**Point defects in crystals that contain zinc: maximum atomic spin moment, outward shift of the neighbours, gap between filled and empty levels and maximum shift of a host atom**

The following table covers 9 point defects in crystals that contain zinc and gives their maximum atomic spin moment, outward shift of the neighbours, gap between filled and empty levels and maximum shift of a host atom as calculated with r2SCAN in the unnamed code.

```json
[
  {"crystal": "Zn2In2CdO6", "crystal structure": "R3m", "defect": "Zn-on-In antisite (5-fold site), cell of 44 atoms", "max. spin moment of an atom (μB)": 0.71, "mean outward shift of neighbours (Å)": 0.0, "gap between filled and empty levels (eV)": 0.46, "max. shift of a host atom (Å)": 0.264},
  {"crystal": "MgZn3F8", "crystal structure": "Immm", "defect": "F vacancy (site 1 of 3), cell of 35 atoms", "max. spin moment of an atom (μB)": 0.05, "mean outward shift of neighbours (Å)": -0.1, "gap between filled and empty levels (eV)": 0.44, "max. shift of a host atom (Å)": 0.187},
  {"crystal": "ZnN6", "crystal structure": "C2", "defect": "Zn vacancy, cell of 27 atoms", "max. spin moment of an atom (μB)": 0.16, "mean outward shift of neighbours (Å)": 0.2, "gap between filled and empty levels (eV)": 0.36, "max. shift of a host atom (Å)": 0.814},
  {"crystal": "MgZnGe4O10", "crystal structure": "Amm2", "defect": "Ge vacancy (site 2 of 2), cell of 47 atoms", "max. spin moment of an atom (μB)": 0.88, "mean outward shift of neighbours (Å)": 0.3, "gap between filled and empty levels (eV)": 0.24, "max. shift of a host atom (Å)": 1.075},
  {"crystal": "Mg2Zn5O7", "crystal structure": "R3m", "defect": "Zn vacancy (site 3 of 5), cell of 41 atoms", "max. spin moment of an atom (μB)": 0.36, "mean outward shift of neighbours (Å)": 0.2, "gap between filled and empty levels (eV)": 0.00, "max. shift of a host atom (Å)": 0.239},
  {"crystal": "ZnCdO2", "crystal structure": "Cm", "defect": "Zn vacancy, +3% biaxial strain in the (10-10) plane, cell of 35 atoms", "max. spin moment of an atom (μB)": 0.29, "mean outward shift of neighbours (Å)": 0.5, "gap between filled and empty levels (eV)": 0.00, "max. shift of a host atom (Å)": 0.599},
  {"crystal": "MgZnW2O8", "crystal structure": "P2", "defect": "W vacancy (site 2 of 2), cell of 23 atoms", "max. spin moment of an atom (μB)": 1.19, "mean outward shift of neighbours (Å)": 0.2, "gap between filled and empty levels (eV)": 0.00, "max. shift of a host atom (Å)": 0.400},
  {"crystal": "MgZnO2", "crystal structure": "P-4m2", "defect": "Zn vacancy, cell of 31 atoms", "max. spin moment of an atom (μB)": 0.31, "mean outward shift of neighbours (Å)": 0.2, "gap between filled and empty levels (eV)": 0.00, "max. shift of a host atom (Å)": 0.239},
  {"crystal": "Ti2ZnCdO6", "crystal structure": "R3", "defect": "Zn vacancy, cell of 39 atoms", "max. spin moment of an atom (μB)": 0.14, "mean outward shift of neighbours (Å)": 0.1, "gap between filled and empty levels (eV)": 0.00, "max. shift of a host atom (Å)": 0.169}
]
```

Crystals with a larger maximum shift of a host atom mostly have a larger outward shift of the neighbours as well. The Zn-on-In antisite in Zn2In2CdO6 and the Zn vacancy in Mg2Zn5O7 go the other way. The Zn-on-In antisite in Zn2In2CdO6 has the larger maximum shift of a host atom, 0.264 Å against 0.239 Å, and still its outward shift of the neighbours is smaller, 0.0 Å against 0.2 Å. The Zn vacancy in ZnCdO2 has the largest outward shift of the neighbours in the table, at 0.5 Å, and the F vacancy in MgZn3F8 the smallest, at -0.1 Å.